For this report, the volume per atom and density of 11 crystals that contain tin were calculated with HSE06 using VASP, and the results are collected in the following table. It should be said that the mean atomic mass does not come from the calculations but simply from the formula of each crystal.

\begin{tabular}{lrrrr}
\hline
crystal & structure & mean atomic mass (u) & volume per atom (Å³) & density (g/cm³) \\
\hline
SnPbTeSe & Pm & 133.12 & 32.474 & 6.8 \\
SnTe & R3m & 123.16 & 32.433 & 6.3 \\
SnPbSe2 & R3m & 120.96 & 29.589 & 6.8 \\
Sn2PbSe3 & P-3m1 & 113.59 & 27.892 & 6.8 \\
MgIn2SnAs4 & P1 & 84.04 & 27.979 & 5.0 \\
Zn2GeSnAs4 & I-4 & 77.72 & 23.997 & 5.4 \\
ZnAg2SnS4 & I-42m & 66.01 & 23.183 & 4.7 \\
MgSn2S3 & Immm & 59.65 & 22.463 & 4.4 \\
SnO2 & P6\_3/mmc & 50.24 & 28.437 & 2.9 \\
ZnSnO3 & R-3 & 46.42 & 11.471 & 6.7 \\
TiSnO4 & I4\_1md & 38.43 & 11.194 & 5.7 \\
\hline
\end{tabular}

In most cases, the crystals with a higher mean atomic mass are also the ones whose volume per atom is larger, so the two properties tend to rise together. Zn2GeSnAs4 does not follow this trend, however: its mean atomic mass is higher than that of SnO2 (77.72 u against 50.24 u), yet its volume per atom, 23.997 Å³, is smaller than the 28.437 Å³ of SnO2. The 3 crystals that contain oxygen have a mean volume per atom of 17.034 Å³, compared with 27.501 Å³ for the rest.